# Elastic constant C13, mean nearest-neighbour distance and Poisson's ratio in crystals of space group I-42m

The table lists the calculated elastic constant C13, mean nearest-neighbour distance and Poisson's ratio of 8 crystals of space group I-42m, obtained with PBEsol in the unnamed code.

```
crystal	C13 (GPa)	mean nearest-neighbour distance (Å)	Poisson's ratio
KLi2AsO4	34.4	1.91	0.260
HfZnGa2N4	143.7	1.98	0.327
BeAl2SiP4	65.6	2.24	0.249
HfCo4Ge6	106.2	2.33	0.320
Li2HgSiSe4	28.5	2.39	0.333
Cu3SbTe4	48.7	2.57	0.355
Ag2HgSnSe4	48.7	2.59	0.385
InCd2AgSe4	47.1	2.61	0.372
```

The largest mean nearest-neighbour distance, 2.61 Å, belongs to InCd2AgSe4, the smallest, 1.91 Å, to KLi2AsO4. In most cases the mean nearest-neighbour distance is larger where the Poisson's ratio is higher. Although the Poisson's ratio of KLi2AsO4 is higher than that of BeAl2SiP4 (0.260 against 0.249), its mean nearest-neighbour distance is smaller (1.91 Å against 2.24 Å).